Lattice parameter a, band gap and maximum zone-centre phonon frequency without LO shift, computed for crystals of space group P3m1 that contain sulfur

Listed are 11 crystals of space group P3m1 that contain sulfur. For each, lattice parameter a, band gap and maximum zone-centre phonon frequency without LO shift were calculated with PBE, using GPAW 26.7.0.

```
crystal     a (Å)  band gap (eV)  max. phonon at Γ, no LO shift (cm⁻¹)
Al2CS       3.459          1.655                                 716.7
ZnBeS2      3.642          3.097                                 551.6
CuInS2      3.948          0.000                                 313.2
ZnHgS2      4.026          0.428                                 309.2
ZnCdHgS3    4.084          0.500                                 307.3
Cd3HgSeS3   4.244          0.164                                 276.3
CdHgS2      4.220          0.249                                 275.0
Cd4TeSeS2   4.345          0.000                                 271.5
Cd3SnSe2S2  4.272          0.853                                 254.4
Cd3TeSeS    4.409          0.000                                 251.2
Hg4TeSeS2   4.404          0.000                                 248.0
```

Maximum zone-centre phonon frequency without LO shift and lattice parameter a tend to move in opposite directions across the table. The tendency does not hold for Cd3HgSeS3 compared with CdHgS2. Although Cd3HgSeS3 has the higher maximum zone-centre phonon frequency without LO shift (276.3 cm⁻¹, against 275.0 cm⁻¹ for CdHgS2), its lattice parameter a of 4.244 Å is larger than the 4.220 Å of CdHgS2. The largest lattice parameter a in the table is that of Cd3TeSeS (4.409 Å), the smallest that of Al2CS (3.459 Å). For the 5 entries that contain selenium, the mean lattice parameter a is 4.335 Å. It is 3.896 Å for all other entries.